For each of 12 crystals of four elements, the table gives the effective electron mass and band gap as calculated with PBEsol in CP2K 2026.2. I took the structures from an earlier relaxation with r2SCAN.

```
crystal,structure,electron mass (mₑ),band gap (eV)
BaZr2PbO6,Fm-3m,0.35,2.96
Rb2Au2I5Cl,Cm,0.23,0.64
MgHf2ZnO6,R3,0.42,4.40
BaSrTe4O12,Amm2,1.15,1.88
LuYAl2O6,P-3m1,0.38,3.46
La3Y3Ta2O14,C2,1.09,3.63
Rb2AgSbCl6,Fm-3m,0.34,1.12
Zn4TeSe2S,P1,0.10,0.64
AlGa2In2P5,Cm,0.10,1.22
Cd4SiGeO8,P2/m,0.16,0.71
Ba3GaPO7,P6_3mc,0.48,3.25
Rb2Au2ICl5,P1,0.19,0.55
```

The effective electron mass and the band gap tend to move together in this set: crystals with a larger effective electron mass usually have a larger band gap. An exception to this is Rb2Au2I5Cl. Its effective electron mass (0.23 mₑ) is larger than that of AlGa2In2P5 (0.10 mₑ), yet its band gap (0.64 eV) is smaller than the 1.22 eV of AlGa2In2P5. I split the table into the 7 crystals that contain oxygen and the others. The mean effective electron mass is 0.58 mₑ in the first group and 0.19 mₑ in the second.